**Values of band gap and effective electron mass for crystals of space group P3m1 that contain nitrogen**

We calculated the band gap and effective electron mass of 14 crystals of space group P3m1 that contain nitrogen with PBE, using GPAW, and collected the results in this table. These calculations start from structures that were relaxed with PBEsol beforehand. Unlike the other columns, the mean atomic mass is simply worked out from each formula. With PBE, calculated band gaps usually come out smaller than the measured values.

\begin{tabular}{lrrr}
\hline
crystal & band gap (eV) & mean atomic mass (u) & electron mass (mₑ) \\
\hline
AlB2PN2 & 0.7 & 17.9 & 0.53 \\
Al7InN8 & 1.5 & 26.0 & 0.48 \\
Sc2AlGa3N6 & 1.4 & 34.2 & 0.43 \\
ScInB2N4 & 1.3 & 29.7 & 0.39 \\
Al7BN8 & 4.1 & 19.5 & 0.38 \\
Al2GaBN4 & 3.5 & 23.8 & 0.33 \\
Al7GaN8 & 3.6 & 23.2 & 0.32 \\
GaInB2N4 & 0.6 & 32.8 & 0.30 \\
Al5GaN6 & 3.6 & 24.1 & 0.30 \\
Lu2AsN & 0.9 & 109.7 & 0.27 \\
ZnSiN2 & 0.8 & 30.4 & 0.24 \\
Y2GaN3 & 0.6 & 48.3 & 0.23 \\
InBN2 & 0.8 & 38.4 & 0.18 \\
Y2GaBN4 & 0.6 & 39.3 & 0.16 \\
\hline
\end{tabular}

In most cases, the crystals with a larger effective electron mass show a lower mean atomic mass. Not every pair fits. The effective electron mass of Sc2AlGa3N6 is larger than that of Al5GaN6 (0.43 mₑ against 0.30 mₑ), and still the mean atomic mass of Sc2AlGa3N6 is higher (34.2 u against 24.1 u). The mean effective electron mass is 0.40 mₑ across the 7 crystals that contain aluminium, compared with 0.25 mₑ across the others.